For 10 crystals that contain carbon, the mean nearest-neighbour distances below were calculated with PET-MAD-S 1.6 in UPET. No calculation enters the mean atomic mass, which follows from the formula.

```
crystal   structure  mean atomic mass (u)  mean nearest-neighbour distance (Å)
MgCdC12      P6/mmm                 20.06                                 1.65
Si6SnC9        P3m1                 24.71                                 1.82
GeC        wurtzite                 42.32                                 1.97
TaSi2C3        P3m1                 45.53                                 1.92
Zr2CN         Fd-3m                 52.12                                 2.32
Si4Sn3C          Pm                 60.06                                 2.22
ZrHfC2         R-3m                 73.43                                 2.34
Hf2Ta3C5       C2/m                 95.99                                 2.24
Ta4WC5         R-3m                 96.77                                 2.21
Tl4TeC2S        R3m                125.15                                 2.40
```

- Where the mean atomic mass is higher, the mean nearest-neighbour distance is mostly larger as well.
- One exception: Ta4WC5 has a higher mean atomic mass than Zr2CN (96.77 u against 52.12 u), while its mean nearest-neighbour distance is smaller (2.21 Å against 2.32 Å).
- The mean nearest-neighbour distance is largest for Tl4TeC2S (2.40 Å) and smallest for MgCdC12 (1.65 Å).